Each row gives elastic constant C44, elastic constant C33, maximum zone-centre phonon frequency without LO shift and formation energy for one of 11 crystals that contain gallium. The numbers were calculated with PET-OMat-S+D3(BJ), using UPET.

| crystal | C44 (GPa) | C33 (GPa) | max. phonon at Γ, no LO shift (cm⁻¹) | formation energy (eV/atom) |
|---|---|---|---|---|
| Sr2CaGa3Sn3H3 (R3) | 33.45 | 55 | 1242 | −0.487 |
| Al3Ga3AsP5 (P3m1) | 36.97 | 175 | 467 | −0.453 |
| Al3Ga5Te8 (P3m1) | 9.87 | 24 | 383 | −0.309 |
| Ga4In3P7 (R3m) | 33.17 | 148 | 377 | −0.278 |
| ZnAlGaSe4 (I-4) | 39.02 | 69 | 372 | −0.707 |
| Al2Ga4Sb3As3 (P3m1) | 28.51 | 116 | 331 | −0.185 |
| GaInSe2 (P-3m1) | 8.63 | 41 | 260 | −0.498 |
| Ga5InSb3As3 (P3m1) | 24.88 | 122 | 254 | −0.137 |
| Ga2In3Sb2As3 (R3m) | 21.76 | 100 | 247 | −0.114 |
| Ga5InBi3As3 (P3m1) | 19.79 | 96 | 241 | −0.017 |
| Ga3InSb4 (P-4m2) | 33.74 | 69 | 218 | −0.063 |

The formation energy ranges from −0.707 eV/atom for ZnAlGaSe4 to −0.017 eV/atom for Ga5InBi3As3. On the whole, the formation energy is lower in crystals whose maximum zone-centre phonon frequency without LO shift is higher. An example against the trend: Al3Ga3AsP5 has a maximum zone-centre phonon frequency without LO shift of 467 cm⁻¹, ZnAlGaSe4 one of 372 cm⁻¹. The formation energy of Al3Ga3AsP5 is −0.453 eV/atom, which is higher than −0.707 eV/atom for ZnAlGaSe4. Averaged over the 4 crystals that contain antimony, the formation energy is −0.125 eV/atom. For the rest it is −0.393 eV/atom.

Calculations like these do not show which crystals can be made. A few of the crystals listed exist only on paper.